**Calculated maximum atomic spin moment and maximum gap near the Fermi level of point defects in crystals that contain arsenic**

Values of maximum atomic spin moment and maximum gap near the Fermi level for 8 point defects in crystals that contain arsenic are given below. They were calculated with VASP at the PBE0 level. The crystal structures were relaxed beforehand with PBE.

```
crystal        crystal structure                                             defect  max. spin moment of an atom (μB)  max. gap near the Fermi level (eV)
CdHgAsI                      R3m                       Hg vacancy, cell of 27 atoms                              0.54                                 0.3
AlGa2In3As3P3               P31m                 In-on-P antisite, cell of 36 atoms                              0.25                                 0.9
AlInAsP                     P3m1                          S-doped, cell of 36 atoms                              0.04                                 0.9
AlGa5As6                      Cm  Al-on-As antisite (site 2 of 4), cell of 36 atoms                              0.14                                 0.9
Ga2AsP                      P3m1                         Sn-doped, cell of 36 atoms                              0.11                                 1.0
Li3As                     P6/mmm                       As vacancy, cell of 31 atoms                              0.02                                 1.2
AlIn2As2P                     Cm                 Al-on-P antisite, cell of 36 atoms                              0.15                                 1.2
Al7InAs2P6                    C2        middle pair of Ge dopants, cell of 32 atoms                              0.00                                 1.6
```

In most cases, the crystal with the larger maximum atomic spin moment has the smaller maximum gap near the Fermi level. The tendency does not hold for the Al-on-P antisite in AlIn2As2P and S-doped AlInAsP. Here the Al-on-P antisite in AlIn2As2P has the larger maximum atomic spin moment, 0.15 μB against 0.04 μB, but a larger maximum gap near the Fermi level, 1.2 eV against 0.9 eV.